## Crystals of space group P4mm: longitudinal speeds of sound

What follows are calculated longitudinal speeds of sound for 15 crystals of space group P4mm. I did the calculations in the unnamed plane-wave code at the PBEsol level. The mean atomic mass I list is simply worked out from the formula of each crystal.

```
crystal,longitudinal speed of sound (km/s),mean atomic mass (u)
Hf2TaWN2,4.2,125.0
Ni2Pt2SiGe,4.8,101.4
Zr2TaWN2,4.9,95.9
Zr2Ti2CuAg,5.0,74.9
HfAlCoRh,5.1,91.8
HfTaNbRu3,5.1,125.9
Al3NiAgIr,5.3,73.3
TaAlCoCu,5.4,82.6
CuRuMo2,5.7,89.1
Al3CoNiPt,5.8,65.6
Ti2TaWN2,5.9,81.4
NbAlRhRu,6.1,81.0
AlNiRuMo,6.5,70.7
ZrTiNb2N4,8.4,47.6
TiVCN,10.0,31.2
```

As far as I can see, mean atomic mass tends to drop as longitudinal speed of sound rises in this set. One case that goes against this is CuRuMo2 and Zr2Ti2CuAg: CuRuMo2 has the higher longitudinal speed of sound of the two (5.7 km/s against 5.0 km/s), yet its mean atomic mass of 89.1 u is higher than the 74.9 u of Zr2Ti2CuAg. A further case is Ti2TaWN2 compared with Al3NiAgIr. With 5.9 km/s against 5.3 km/s, Ti2TaWN2 has a higher longitudinal speed of sound, though its mean atomic mass is higher, at 81.4 u for Ti2TaWN2 and 73.3 u for Al3NiAgIr. The longitudinal speed of sound goes down with each heavier member of the group: Ti2TaWN2 5.9 km/s, Zr2TaWN2 4.9 km/s, Hf2TaWN2 4.2 km/s. Keep in mind that a calculation like this does not show whether each crystal can be made, and a few exist only on paper.